Computed mean nearest-neighbour distance and density across crystals of three elements

We report the mean nearest-neighbour distance and density of 13 crystals of three elements, calculated at the revPBE level with VASP 6.6.1.

| crystal | structure | mean nearest-neighbour distance (Å) | density (g/cm³) |
|---|---|---|---|
| Ag2BrCl | P4/nmm | 2.80 | 5.51 |
| GeSnO4 | P2_1/c | 1.95 | 6.21 |
| WSiGe | I4mm | 2.66 | 10.72 |
| W2SiC | R-3m | 2.28 | 13.01 |
| Ta2NbN3 | P-6 | 2.10 | 11.78 |
| Ga4InP5 | I-4m2 | 2.42 | 4.08 |
| ZrHfN2 | P4/mmm | 2.29 | 10.27 |
| NbAlO4 | P-4m2 | 1.93 | 4.89 |
| Si2Ge3Sn | I-4m2 | 2.50 | 4.35 |
| KNbO3 | cubic perovskite | 2.19 | 4.51 |
| Al2SbP | R3m | 2.48 | 3.34 |
| Al2CoCu | I4/mmm | 2.51 | 5.79 |
| HfAgS2 | R3m | 2.65 | 7.23 |

Among these crystals, W2SiC has the highest density (13.01 g/cm³) and Al2SbP the lowest (3.34 g/cm³). No clear trend links the mean nearest-neighbour distance to the density within this table. For the 3 crystals that contain aluminium, the density averages 4.67 g/cm³. The other crystals average 7.77 g/cm³.